# Crystals of space group P-6m2 that contain tellurium, lattice parameter a and density

Here are 10 crystals of space group P-6m2 that contain tellurium. Their lattice parameter a and density were calculated with rev-vdW-DF2 in Quantum ESPRESSO 7.5. The mean atomic mass needs no calculation, just the formula.

<table>
<tr><th>crystal</th><th>a (Å)</th><th>mean atomic mass (u)</th><th>density (g/cm³)</th></tr>
<tr><td>MgSnTe2</td><td>4.53</td><td>99.6</td><td>4.160</td></tr>
<tr><td>WSnTe2S2</td><td>3.59</td><td>103.6</td><td>7.185</td></tr>
<tr><td>NbMo3Te8</td><td>3.58</td><td>116.8</td><td>7.483</td></tr>
<tr><td>WMoTe2S2</td><td>3.35</td><td>99.9</td><td>7.734</td></tr>
<tr><td>HfWTe2S2</td><td>3.53</td><td>113.6</td><td>8.026</td></tr>
<tr><td>WMo3Te8</td><td>3.55</td><td>124.4</td><td>8.057</td></tr>
<tr><td>WTeS</td><td>3.35</td><td>114.5</td><td>8.847</td></tr>
<tr><td>ReTeS</td><td>3.35</td><td>115.3</td><td>9.050</td></tr>
<tr><td>WTeSe</td><td>3.42</td><td>130.1</td><td>9.385</td></tr>
<tr><td>WTeO</td><td>3.12</td><td>109.1</td><td>10.396</td></tr>
</table>

At 4.53 Å, the lattice parameter a of MgSnTe2 is the largest here. The lattice parameter a of WTeO, 3.12 Å, is the smallest. Where the lattice parameter a is larger, the density is mostly lower. WMo3Te8 breaks the pattern relative to WMoTe2S2, with a larger lattice parameter a (3.55 Å vs 3.35 Å) but a higher density (8.057 g/cm³ vs 7.734 g/cm³).